**Table of density of states near the Fermi level and volume per atom for crystals of space group Pm**

This table holds calculated density of states near the Fermi level and volume per atom for 18 crystals of space group Pm. The method is PBE, and the program is the unnamed code. The column with the mean atomic mass needs no calculation. The formula fixes it.

```
crystal	DOS within 0.2 eV of the Fermi level (states/eV per atom)	volume per atom (Å³)	mean atomic mass (u)
CoNi3Si4	0.278	12.102	43
Ni3RuSi4	0.230	12.605	49
Co2NiPtSi4	0.271	12.786	60
TiCo3Ir3Mo	0.712	13.167	112
CoNiPt2Si4	0.306	13.656	78
Ni3PtSi2Ge2	0.310	13.800	72
Ni2Pd2Si3Ge	0.283	14.086	61
Ni3PtSiGe3	0.313	14.168	77
Co2NiPdGe4	0.427	14.198	72
Ni2Pt2Si3Ge	0.296	14.278	83
CoPtSiGe	0.229	14.368	89
CoPt3Si3Ge	0.302	14.754	100
PtRu3SiGe3	0.483	15.067	93
PdIr3Si2Ge2	0.280	15.392	111
Pt3IrSi3Ge	0.260	15.461	117
Pd3PtSi3Ge	0.288	15.540	84
PdPt3Si3Ge	0.265	15.678	106
FeGe3Te2SeS	0.346	25.137	80
```

No clear link between the density of states near the Fermi level and the mean atomic mass shows up in these rows. The density of states near the Fermi level ranges from 0.229 states/eV per atom for CoPtSiGe up to 0.712 states/eV per atom for TiCo3Ir3Mo. Ni3RuSi4 and CoPtSiGe have nearly the same density of states near the Fermi level, 0.230 states/eV per atom and 0.229 states/eV per atom, but clearly different mean atomic masses: 49 u against 89 u.